**Elastic constant C44, formation energy and maximum zone-centre phonon frequency without LO shift of crystals that contain yttrium**

For this exercise we computed the elastic constant C44, formation energy and maximum zone-centre phonon frequency without LO shift of 11 crystals that contain yttrium with PET-MAD-S 1.6, using UPET, and collected the results in the following table. The column with the mean atomic mass is derived from the formula and does not come from the calculations.

| crystal | C44 (GPa) | mean atomic mass (u) | formation energy (eV/atom) | max. phonon at Γ, no LO shift (cm⁻¹) |
|---|---|---|---|---|
| Y5Si3Ge (P6_3/mcm) | 42.0 | 66.82 | −0.771 | 259 |
| YPd3Ge (P4mm) | 34.0 | 96.16 | −0.792 | 285 |
| Y4Sb2Te3 (P-43m) | 3.1 | 109.10 | −0.994 | 187 |
| YAlGa2N4 (P-42m) | 93.7 | 38.92 | −1.008 | 724 |
| Y3Si2F (P-4m2) | 14.1 | 56.98 | −1.240 | 337 |
| YScInN3 (I4mm) | 121.6 | 48.45 | −1.352 | 587 |
| YAlN2 (P-4m2) | 56.0 | 35.98 | −1.452 | 614 |
| Y2ScAlN4 (R3m) | 122.4 | 38.22 | −1.762 | 658 |
| YSc3AlN5 (R3m) | 143.2 | 32.08 | −1.939 | 698 |
| YScN2 (P4/mmm) | 138.1 | 40.47 | −2.018 | 514 |
| Y3GeF5 (P-62m) | 11.4 | 48.26 | −3.319 | 379 |

The elastic constant C44 ranges from 3.1 GPa for Y4Sb2Te3 up to 143.2 GPa for YSc3AlN5. Crystals with a higher maximum zone-centre phonon frequency without LO shift tend to have a higher elastic constant C44 as well. You can see an exception in YAlGa2N4 and YScN2: YAlGa2N4 has the higher maximum zone-centre phonon frequency without LO shift of the two, 724 cm⁻¹ compared with 514 cm⁻¹, and still its elastic constant C44 (93.7 GPa) is lower than that of YScN2 (138.1 GPa). If we split the table into the 4 crystals that contain scandium and the remaining ones, the mean elastic constant C44 is 131.3 GPa for the first group and 36.3 GPa for the second.